Each of the 13 crystals that contain lithium in the table was calculated with MACE-MPA-0 using MACE, and the columns give their maximum zone-centre phonon frequency without LO shift and mean nearest-neighbour distance.

| crystal | structure | max. phonon at Γ, no LO shift (cm⁻¹) | mean nearest-neighbour distance (Å) |
|---|---|---|---|
| CsLiNb2O6 | R3m | 830.11 | 2.012 |
| LiAuIr2O6 | R3 | 534.06 | 2.009 |
| LiAgO | R3m | 519.85 | 2.125 |
| Li2LaNdO4 | I-4m2 | 442.74 | 2.344 |
| Li2GaPt | F-43m | 392.99 | 2.632 |
| LiInTe2 | R3m | 374.32 | 2.749 |
| Li2CdSiSe4 | I-4 | 369.81 | 2.425 |
| LiGaAsCl | I2_12_12_1 | 343.33 | 2.402 |
| NaLiCu2Se2 | Immm | 324.43 | 2.422 |
| LiMgPtSn | F-43m | 322.70 | 2.810 |
| CaLiMg2 | P4/mmm | 300.27 | 3.127 |
| LiCd2P2 | I4/mmm | 294.35 | 2.646 |
| LiSnPb | P6_3/mmc | 190.91 | 3.146 |

Of the crystals listed, LiSnPb has the largest mean nearest-neighbour distance, 3.146 Å, and LiAuIr2O6 the smallest, 2.009 Å. Crystals with a higher maximum zone-centre phonon frequency without LO shift tend to have a smaller mean nearest-neighbour distance, although the trend is not without exceptions. An exception is found in Li2GaPt and LiGaAsCl, where the crystal with the higher maximum zone-centre phonon frequency without LO shift, Li2GaPt (392.99 cm⁻¹ against 343.33 cm⁻¹), has the larger mean nearest-neighbour distance, 2.632 Å against 2.402 Å.